# Crystals of space group P3m1 that contain selenium compared by density of states near the Fermi level, density and lattice parameter a

This section collects density of states near the Fermi level, density and lattice parameter a for 16 crystals of space group P3m1 that contain selenium. The values are results of r2SCAN+rVV10 calculations carried out with VASP 6.6.1. The mean atomic mass listed in the table is not a calculated result. It follows directly from the chemical formula.

| crystal | DOS within 0.2 eV of the Fermi level (states/eV per atom) | mean atomic mass (u) | density (g/cm³) | a (Å) |
|---|---|---|---|---|
| TaReSe2S2 | 0.66 | 98.2 | 8.1 | 3.3590 |
| Sn2TeSeS2 | 0.19 | 84.7 | 5.4 | 3.8111 |
| ZrWSe4 | 0.30 | 98.5 | 7.0 | 3.5851 |
| ReMoSe2S2 | 0.59 | 84.0 | 7.3 | 3.2385 |
| TaMoTe2Se2 | 0.47 | 115.0 | 7.9 | 3.5008 |
| HfWTe2Se2 | 0.26 | 129.2 | 8.4 | 3.6664 |
| TaPt2Te3Se3 | 0.42 | 132.3 | 9.0 | 3.7971 |
| NbSnSeS3 | 0.54 | 64.5 | 4.9 | 3.4955 |
| HfSnTe2Se2 | 0.15 | 118.4 | 6.8 | 3.9154 |
| NbMo2Te4Se2 | 0.49 | 105.9 | 7.0 | 3.5163 |
| TaSn2Se4S2 | 0.27 | 88.7 | 6.1 | 3.6733 |
| TaMoSeS3 | 0.39 | 75.3 | 6.4 | 3.2868 |
| VCrSe2S2 | 0.11 | 54.2 | 4.9 | 3.1862 |
| NbWSe2S2 | 0.45 | 83.1 | 6.9 | 3.3196 |
| ZrMoTeSe3 | 0.34 | 91.9 | 6.3 | 3.5221 |
| HgGeSe | 0.15 | 117.4 | 7.8 | 3.9034 |

The largest lattice parameter a in the table belongs to HfSnTe2Se2, at 3.9154 Å, and the smallest to VCrSe2S2, at 3.1862 Å. There is a general tendency for the lattice parameter a to be larger in crystals whose mean atomic mass is higher. Not every pair follows the rule. For TaMoTe2Se2 the mean atomic mass is 115.0 u and for Sn2TeSeS2 it is 84.7 u, yet the lattice parameter a of TaMoTe2Se2 (3.5008 Å) is smaller than that of Sn2TeSeS2 (3.8111 Å). The same kind of deviation is seen between NbMo2Te4Se2 and TaSn2Se4S2. The mean atomic mass of NbMo2Te4Se2 is higher than that of TaSn2Se4S2 (105.9 u and 88.7 u), and yet the lattice parameter a of NbMo2Te4Se2 is smaller, at 3.5163 Å against 3.6733 Å. The 8 crystals that contain sulfur have a mean lattice parameter a of 3.4213 Å, the others one of 3.6758 Å.

These calculations say nothing about whether all of the crystals can be made, and some of them have so far been described only on paper.